Table of mean nearest-neighbour distance, density and band gap for crystals that contain aluminium

The mean nearest-neighbour distance, density and band gap shown here for 18 crystals that contain aluminium come from r2SCAN calculations run in VASP 6.6.1. The mean atomic mass is taken from the formula rather than from the calculations.

| crystal | structure | mean nearest-neighbour distance (Å) | mean atomic mass (u) | density (g/cm³) | band gap (eV) |
|---|---|---|---|---|---|
| AlCl3 | P321 | 2.336 | 33 | 2.6 | 3.391 |
| Al2InP3 | I-4m2 | 2.404 | 44 | 3.3 | 1.883 |
| Al5Sb2P3 | Cm | 2.431 | 47 | 3.3 | 0.959 |
| YAlO3 | Cm | 1.937 | 33 | 4.4 | 2.817 |
| Al3GaSb4 | I-42m | 2.668 | 80 | 4.5 | 1.112 |
| Al10CuW | R-3 | 2.729 | 43 | 4.7 | 0.000 |
| Al4Sb3N | Cmmm | 2.580 | 61 | 5.0 | 0.000 |
| Al3Ga4InSb8 | R3m | 2.672 | 91 | 5.0 | 0.382 |
| Al2Ga3SbAs3N3 | P31m | 2.101 | 54 | 5.2 | 0.000 |
| AlIn6As2P5 | I4mm | 2.628 | 73 | 5.7 | 0.000 |
| Y2ScAlInN5 | Imm2 | 2.247 | 43 | 5.8 | 1.293 |
| La2AlFeSe6 | Fm-3m | 2.657 | 83 | 5.8 | 0.000 |
| TaAlSe4 | I4_1md | 2.502 | 87 | 6.2 | 0.000 |
| La4Al3FeO12 | Im-3m | 2.044 | 44 | 6.8 | 0.000 |
| AlAg | I4_1/amd | 2.827 | 67 | 6.8 | 0.000 |
| Hf3AlC | Cmcm | 2.391 | 115 | 11.1 | 0.000 |
| Al2PtIr | R-3m | 2.587 | 110 | 13.1 | 0.000 |
| Hf4AlGaPt2 | Pmmm | 2.880 | 150 | 13.9 | 0.000 |

In most cases, the crystals with a higher density show a smaller band gap. Compare Y2ScAlInN5 with Al10CuW. Although the density of Y2ScAlInN5 is higher (5.8 g/cm³ against 4.7 g/cm³), its band gap is larger, at 1.293 eV against 0.000 eV. The density ranges from 2.6 g/cm³ for AlCl3 up to 13.9 g/cm³ for Hf4AlGaPt2.